Using Quantum ESPRESSO with r2SCAN, effective electron mass and minimum direct gap were computed for 7 crystals that contain boron, and these values make up the table below. All geometries come from an earlier relaxation with rev-vdW-DF2.

```
crystal	structure	electron mass (mₑ)	minimum direct gap (eV)
BN	P-6m2	0.79	5.13
AlB2N3	Fmm2	0.64	4.20
BN	P6_3/mmc	0.55	4.19
ScB2N3	Fmm2	0.53	2.61
AlBN2	P3m1	0.52	3.37
AlBN2	Pmma	0.46	3.03
BP	P-6m2	0.34	0.99
```

At the top of the range stands BN (P-6m2), with an effective electron mass of 0.79 mₑ. At the bottom stands BP, with 0.34 mₑ. If the rows are compared pairwise, the one with the larger minimum direct gap usually also has the larger effective electron mass. Compare AlBN2 (P3m1) with ScB2N3. With 3.37 eV against 2.61 eV, AlBN2 (P3m1) has the larger minimum direct gap, and still its effective electron mass is smaller: 0.52 mₑ against 0.53 mₑ.